## Maximum shift of a host atom and outward shift of the neighbours in point defects in crystals that contain germanium

The table lists the maximum shift of a host atom and outward shift of the neighbours of 7 point defects in crystals that contain germanium. All values were calculated with Tersoff in LAMMPS 22 Jul 2025.

```
crystal  crystal structure                                                       defect  max. shift of a host atom (Å)  mean outward shift of neighbours (Å)
Si2Ge                   Cm                   Ge vacancy (site 1 of 4), cell of 35 atoms                           0.22                                  0.17
SiGe5                   R3                   Ge vacancy (site 6 of 6), cell of 23 atoms                           0.20                                  0.14
SiGe3                P-6m2                                 Si vacancy, cell of 31 atoms                           0.19                                  0.14
Si5Ge7                  R3                   Si vacancy (site 5 of 5), cell of 23 atoms                           0.15                                  0.14
Si9Ge                  R3m                          Si-on-Ge antisite, cell of 40 atoms                           0.04                                 -0.03
Si5Ge3                 R3m            Si-on-Ge antisite (site 1 of 3), cell of 32 atoms                           0.04                                 -0.03
SiGe                    Cm  Ge-on-Si antisite (next to 3 Ge and 1 Si), cell of 36 atoms                           0.04                                  0.03
```

The maximum shift of a host atom tends to follow the outward shift of the neighbours. When the outward shift of the neighbours is larger, the maximum shift of a host atom is mostly larger.